For this exercise I calculated the minimum optical phonon frequency, density and maximum zone-centre phonon frequency without LO shift of 7 crystals of space group P3m1 with PET-OMat-S, running UPET, and collected the results in the table below.

| crystal | min. optical phonon at Γ (cm⁻¹) | density (g/cm³) | max. phonon at Γ, no LO shift (cm⁻¹) |
|---|---|---|---|
| TiTaNbN3 | 95.26 | 9.588 | 537.0 |
| InCoNi | 93.44 | 9.271 | 235.6 |
| ZrTiTa2Co8 | 39.84 | 10.516 | 344.8 |
| Sc2GaBBi4 | −26.34 | 6.547 | 438.7 |
| Ni2NCl | −59.99 | 5.179 | 695.1 |
| Ge3Pb | 21.85 | 6.165 | 246.3 |
| FeNi2Ir3 | 59.65 | 16.121 | 304.2 |

As a rule, where the minimum optical phonon frequency is higher, the density is higher too. Compare TiTaNbN3 with FeNi2Ir3: with minimum optical phonon frequency values of 95.26 cm⁻¹ and 59.65 cm⁻¹, the minimum optical phonon frequency of TiTaNbN3 is higher. Its density, however, is lower, at 9.588 g/cm³ against 16.121 g/cm³. The density ranges from 5.179 g/cm³ for Ni2NCl up to 16.121 g/cm³ for FeNi2Ir3. If a frequency in this table is negative, read it as imaginary. I treat an imaginary frequency as a sign that the structure is not stable in the form given here.